The 6 cobalt-doped crystals that contain tungsten in the table below are compared by their distance to the site's neighbours and change in volume per atom, which were computed with the unnamed plane-wave code at the PBEsol level.

| crystal | crystal structure | defect | mean distance to neighbours (Å) | change in volume (%) |
|---|---|---|---|---|
| CrWSi4 | C2/m | Co-doped, cell of 36 atoms | 2.535 | 0.004 |
| WSi2 | P6_222 | Co-doped, cell of 27 atoms | 2.552 | -0.072 |
| WN | WC type | Co-doped, cell of 36 atoms | 2.245 | -0.556 |
| Rh3W | P6_3/mmc | Co-doped, cell of 24 atoms | 2.661 | -0.950 |
| Ru6WMo | P-6m2 | Co-doped, cell of 24 atoms | 2.665 | -0.979 |
| Ir3W | P6_3/mmc | Co-doped, cell of 24 atoms | 2.691 | -1.003 |

Of all the crystals in the table, Co-doped CrWSi4 has the largest change in volume per atom at 0.004 %, while Co-doped Ir3W has the smallest change in volume per atom at -1.003 %. There is a tendency in the table for a larger change in volume per atom to go together with a smaller distance to the site's neighbours, even if not every crystal fits it. Not all crystals fit this pattern, as the case of Co-doped CrWSi4 and Co-doped WN shows: the change in volume per atom of Co-doped CrWSi4 is larger (0.004 % against -0.556 %), while its distance to the site's neighbours is larger (2.535 Å against 2.245 Å).